## Computed formation energy and density of crystals that contain molybdenum

Below are 15 crystals that contain molybdenum. Their formation energy and density come from calculations with PBE, run in the unnamed plane-wave code.

| crystal | formation energy (eV/atom) | density (g/cm³) |
|---|---|---|
| CoMo2S4 (C2/m) | −0.630 | 5.90 |
| Cs2TlMoF6 (Fm-3m) | −2.423 | 5.17 |
| MoSeO6 (Cmmm) | −0.960 | 4.14 |
| Ga3Mo2 (P4/m) | −0.005 | 8.59 |
| Mo2SiGe (P2_1) | −0.225 | 8.06 |
| TiMo2N3 (P-6m2) | −0.754 | 7.83 |
| HfMoO5 (Amm2) | −2.446 | 5.84 |
| MoTe3O12 (P4/m) | −0.961 | 5.21 |
| Ti2Co2MoSi3 (Cmcm) | −0.698 | 6.10 |
| WMoN2 (P-6m2) | −0.285 | 12.61 |
| NbMo2CN2 (P3m1) | −0.494 | 8.53 |
| NbMoO5 (I4mm) | −2.166 | 3.45 |
| NbMo3O8 (P2/m) | −1.931 | 5.98 |
| Ta2VMoO8 (Cm) | −2.350 | 6.66 |
| TiMo5N6 (P-3m1) | −0.359 | 8.45 |

On the whole, a higher density goes with a higher formation energy in this table. A few crystals may not follow this. The tendency does not hold everywhere. Take Ta2VMoO8 and MoSeO6. The density of Ta2VMoO8 is 6.66 g/cm³ and that of MoSeO6 is 4.14 g/cm³, so Ta2VMoO8 has the higher density. Even so, the formation energy of Ta2VMoO8 is lower than that of MoSeO6, −2.350 eV/atom compared with −0.960 eV/atom. Averaged over the 4 crystals that contain nitrogen, the density is 9.36 g/cm³. Averaged over all other crystals, it is 5.92 g/cm³. A useful pair is CoMo2S4 and HfMoO5. Their density is almost equal (5.90 g/cm³ and 5.84 g/cm³), but the formation energy is −0.630 eV/atom for CoMo2S4 and −2.446 eV/atom for HfMoO5. The highest density in this set belongs to WMoN2, and the lowest density belongs to NbMoO5. Their values are 12.61 g/cm³ and 3.45 g/cm³. As a rule, PBE overestimates volumes slightly. The densities it gives are then slightly too low.